### Crystals of space group Pmmm that contain germanium compared by volume per atom and density

PBE calculations in VASP 6.6.1 gave the volume per atom and density listed here for 17 crystals of space group Pmmm that contain germanium. The mean atomic mass is not a calculated result but follows from the formula.

| crystal | volume per atom (Å³) | mean atomic mass (u) | density (g/cm³) |
|---|---|---|---|
| LiGeB4 | 9.555 | 20.5 | 3.557 |
| Ti4Si3Ge | 15.005 | 43.5 | 4.819 |
| Zr2TiGeO8 | 11.682 | 35.9 | 5.104 |
| ZrSiGe2O8 | 10.248 | 32.7 | 5.301 |
| ZrGeO4 | 11.614 | 38.0 | 5.429 |
| Ti3VSi2Ge2 | 15.052 | 49.5 | 5.460 |
| SiGe3O8 | 9.314 | 31.2 | 5.556 |
| ZrTiSiGe | 17.222 | 60.0 | 5.780 |
| Ge2Sn2TeSe3 | 26.675 | 93.4 | 5.814 |
| AgGeB4 | 10.596 | 37.3 | 5.844 |
| Ge3SnO8 | 10.498 | 38.7 | 6.124 |
| HfSiGe2O8 | 10.139 | 40.0 | 6.549 |
| W2SiGeTe8 | 29.181 | 124.1 | 7.062 |
| Hf2TiGeO8 | 11.480 | 50.5 | 7.298 |
| W2SiGeO8 | 10.385 | 49.7 | 7.947 |
| HfNbSiGe | 17.341 | 93.0 | 8.908 |
| HfWSiGe | 16.566 | 115.8 | 11.604 |

In most pairs of crystals, the one with the higher mean atomic mass also has the larger volume per atom. W2SiGeO8 goes against this: its mean atomic mass is higher than that of Zr2TiGeO8 (49.7 u against 35.9 u), yet its volume per atom is smaller (10.385 Å³ against 11.682 Å³).